Below are Debye temperature, volume per atom and Poisson's ratio for 8 crystals that contain thorium. The values were computed with PET-MAD-S 1.6, using UPET.

```
crystal   structure  elastic Debye temperature (K)  volume per atom (Å³)  Poisson's ratio
ThBi      CsCl type                            116                  30.6            0.404
ThSc3    Cu3Au type                            213                  26.7            0.337
ThZn2        P6/mmm                            230                  21.5            0.279
ThY3     Cu3Au type                            177                  32.5            0.274
ThNCl        P4/nmm                            292                  19.5            0.268
ThY          P4/mmm                            170                  32.1            0.225
ThBrN        P4/nmm                            256                  21.8            0.204
ThTiB4         Cmmm                            657                  11.2            0.155
```

The largest volume per atom belongs to ThY3, at 32.5 Å³. The smallest belongs to ThTiB4, at 11.2 Å³. Crystals with a larger volume per atom mostly have a lower Debye temperature. The tendency does not hold for ThY3 and ThBi. Although the volume per atom of ThY3 (32.5 Å³) is larger than that of ThBi (30.6 Å³), its Debye temperature (177 K) is higher than that of ThBi (116 K).